**Table: change in volume per atom and substitution energy of tin-doped crystals**

Each row of the table is one of 7 tin-doped crystals. The columns hold change in volume per atom and substitution energy, and these were computed in VASP 6.6.1 with PBE+D3(BJ).

| crystal | crystal structure | defect | change in volume (%) | substitution energy (eV) |
|---|---|---|---|---|
| MoSeS | C2/m | Sn-doped, cell of 24 atoms | 3.59 | 4.8 |
| HfSeS | P-3m1 | Sn-doped, cell of 36 atoms | 0.93 | 3.5 |
| NbSbS4 | P-6m2 | Sn-doped, cell of 24 atoms | 3.33 | 3.4 |
| TiMoTe2S2 | P3m1 | Sn-doped, cell of 24 atoms | 2.65 | 3.2 |
| Al4TeSeS2 | P3m1 | Sn-doped, cell of 32 atoms | -0.35 | 1.6 |
| BiSbS2I2 | Pmc2_1 | Sn-doped, cell of 24 atoms | -0.38 | 0.5 |
| Sb4SeS5 | Cm | Sn-doped, cell of 30 atoms | -0.49 | -0.2 |

For most crystals here, the change in volume per atom and the substitution energy change in the same direction. A larger change in volume per atom usually comes with a higher substitution energy. Not every pair fits. Compare Sn-doped NbSbS4 (change in volume per atom 3.33 %, substitution energy 3.4 eV) with Sn-doped HfSeS (change in volume per atom 0.93 %, substitution energy 3.5 eV). The change in volume per atom is larger for Sn-doped NbSbS4, and yet the substitution energy is lower. Sn-doped MoSeS has the highest substitution energy in the table, 4.8 eV. At the other end, Sn-doped Sb4SeS5 has the lowest substitution energy, -0.2 eV.